### Table of minimum direct gap, effective electron mass and effective hole mass for crystals that contain antimony

For 8 crystals that contain antimony, the minimum direct gap, effective electron mass and effective hole mass were calculated with r2SCAN in VASP and collected in the table below. The geometries used here came from an earlier relaxation with PBEsol.

```
crystal            minimum direct gap (eV)  electron mass (mₑ)  hole mass (mₑ)
Cd2Si2Sb3P (C2)                        0.8               0.108           0.136
Tl3SbS3 (R3m)                          1.5               0.392           0.383
AlIn4Sb5 (R3m)                         0.4               0.028           0.068
NaV4SbO12 (P-1)                        1.6               3.520           3.820
Al3Ga2Sb2As3 (Cm)                      1.4               0.273           0.198
NaLaMg4Sb4 (P2/m)                      0.8               0.359           0.277
Al5Sb3AsP (R3m)                        0.7               0.169           0.246
AlInSbP (P3m1)                         0.4               0.106           0.219
```

A mean minimum direct gap of 0.6 eV was found for the 3 crystals that contain phosphorus, compared with 1.1 eV for the remainder. Crystals with a larger effective electron mass tended to have a larger minimum direct gap as well. Not every crystal followed this tendency. NaLaMg4Sb4, with an effective electron mass of 0.359 mₑ, had a larger effective electron mass than Al3Ga2Sb2As3 (0.273 mₑ), yet its minimum direct gap of 0.8 eV was smaller than the 1.4 eV of Al3Ga2Sb2As3.